Calculated density of states near the Fermi level, distance to the site's neighbours, change in volume per atom and substitution energy of point defects in crystals that contain tungsten

The table below lists the density of states near the Fermi level, distance to the site's neighbours, change in volume per atom and substitution energy of 7 point defects in crystals that contain tungsten, all calculated at the r2SCAN+SOC level with the unnamed plane-wave code.

```
crystal  crystal structure                      defect  DOS within 0.4 eV of the Fermi level (states/eV per atom)  mean distance to neighbours (Å)  change in volume (%)  substitution energy (eV)
WSi2                I4/mmm  Sb-doped, cell of 48 atoms                                                        0.2                           2.7613                  2.42                      7.89
WN                 WC type  Cl-doped, cell of 36 atoms                                                        0.5                           2.3822                  2.74                      5.35
W2B                 I4/mcm  Bi-doped, cell of 24 atoms                                                        0.5                           2.8586                  2.50                      5.87
Ta15W                Pm-3m  Zr-doped, cell of 32 atoms                                                        1.2                           2.9429                  0.71                      0.48
WSi4C5                 R3m   V-doped, cell of 40 atoms                                                        0.2                           1.9650                 -0.50                     -1.22
Ti3WC4                R-3m  Zr-doped, cell of 32 atoms                                                        0.3                           2.2426                  1.83                      0.57
W                      bcc   Y-doped, cell of 32 atoms                                                        0.4                           2.8277                  1.42                      2.36
```

There is a general tendency for the distance to the site's neighbours to be larger in those crystals whose density of states near the Fermi level is higher. The tendency does not hold for Cl-doped WN and Y-doped W. Although the density of states near the Fermi level of Cl-doped WN is higher (0.5 states/eV per atom as against 0.4 states/eV per atom), its distance to the site's neighbours of 2.3822 Å is smaller than the 2.8277 Å of Y-doped W. Only neutral defects are considered here, and their energies assume that atoms are exchanged with the pure elements.